Below are 13 films that contain nickel with their density of states near the Fermi level and work function. All values were calculated in SIESTA at the PBEsol level. Geometries: taken from a prior relaxation with PBE.

| crystal | crystal structure | film | DOS within 0.2 eV of the Fermi level (states/eV per atom) | work function (eV) |
|---|---|---|---|---|
| Co2NiSi6(101) | I4/mmm | 7.4 Å | 0.460 | 4.86 |
| FeNi3(111) | Cu3Au type | 6.1 Å | 0.931 | 5.01 |
| Ga3Ni2(0001) | P-3m1 | 4.9 Å | 0.560 | 4.60 |
| FeNi(101) | P4/mmm | 12.3 Å | 0.824 | 4.82 |
| Ni3Se4(110) | C2/m | 6.9 Å | 0.541 | 4.90 |
| Ni3Pd2PtSi3(010) | Amm2 | 10.6 Å | 0.344 | 4.69 |
| Ni2SiGe(010) | Pmc2_1 | 17.2 Å | 0.452 | 4.19 |
| LiAl2Ni(110) | Heusler | 6.2 Å | 0.419 | 3.72 |
| BaNi2As2(001) | C2/m | 11.9 Å | 0.683 | 4.06 |
| LuNi2B2C(100) | I4/mmm | 8.7 Å | 0.571 | 4.03 |
| HfNi2Si2(100) | I4/mmm | 5.6 Å | 0.755 | 4.50 |
| NiSi(001) | P2_13 | 6.8 Å | 0.391 | 4.61 |
| NiPdSi(110) | half-Heusler | 5.9 Å | 0.340 | 4.67 |

No clear trend links the density of states near the Fermi level to the work function here. The work function hardly differs between Co2NiSi6(101) (4.86 eV) and FeNi(101) (4.82 eV), yet the density of states near the Fermi level does: 0.460 states/eV per atom against 0.824 states/eV per atom. Of all entries, FeNi3(111) shows the highest density of states near the Fermi level (0.931 states/eV per atom) and NiPdSi(110) the lowest (0.340 states/eV per atom).